Fermi velocity and density of states near the Fermi level for crystals that contain carbon

This table holds calculated Fermi velocity and density of states near the Fermi level of 9 crystals that contain carbon. Method: WC, program: Elk. The structures used here are PBE relaxations. Unlike the other columns, mean atomic mass needs no calculation beyond the formula.

| crystal | mean Fermi velocity (×10⁵ m/s) | DOS within 0.2 eV of the Fermi level (states/eV per atom) | mean atomic mass (u) |
|---|---|---|---|
| NiC (rock salt) | 5.03 | 0.7 | 35 |
| TiNbC2 (P-6m2) | 2.80 | 0.7 | 41 |
| NbC (rock salt) | 8.03 | 0.4 | 52 |
| MoC (rock salt) | 5.83 | 0.6 | 54 |
| HfNbC2 (R-3m) | 6.33 | 0.3 | 74 |
| HfNbC2 (P-6m2) | 2.97 | 0.7 | 74 |
| HfNbC2 (P4/mmm) | 6.98 | 0.3 | 74 |
| TaC (WC type) | 3.66 | 0.8 | 96 |
| W2CO (P-6m2) | 5.33 | 0.5 | 99 |

Among the 3 crystals that contain hafnium, the mean density of states near the Fermi level is 0.4 states/eV per atom. Among the others it is 0.6 states/eV per atom. Crystals with a higher density of states near the Fermi level mostly have a lower Fermi velocity. Compare TaC and TiNbC2: the density of states near the Fermi level is higher for TaC (0.8 states/eV per atom, against 0.7 states/eV per atom), but the Fermi velocity is higher (3.66 ×10⁵ m/s, against 2.80 ×10⁵ m/s).